Calculated values for crystals of space group F-43m that contain oxygen: lattice parameter a, bulk modulus and transverse speed of sound

Collected below are the lattice parameter a, bulk modulus and transverse speed of sound of 8 crystals of space group F-43m that contain oxygen, obtained from PBEsol calculations carried out with VASP 6.6.1.

| crystal | a (Å) | bulk modulus (GPa) | transverse speed of sound (km/s) |
|---|---|---|---|
| ZnWO4 | 8.534 | 67 | 1.8 |
| ZnSO4 | 7.788 | 78 | 2.0 |
| BaSrNiMoO6 | 7.900 | 153 | 3.5 |
| Ni4SiGeO8 | 8.111 | 213 | 3.8 |
| BaSrHfGeO6 | 7.953 | 180 | 3.8 |
| BaSrZrPdO6 | 8.073 | 170 | 3.8 |
| LaTiAlPbO6 | 7.692 | 197 | 3.8 |
| BaSrZrTiO6 | 8.098 | 173 | 4.2 |

No clear relation between bulk modulus and lattice parameter a emerges from this table.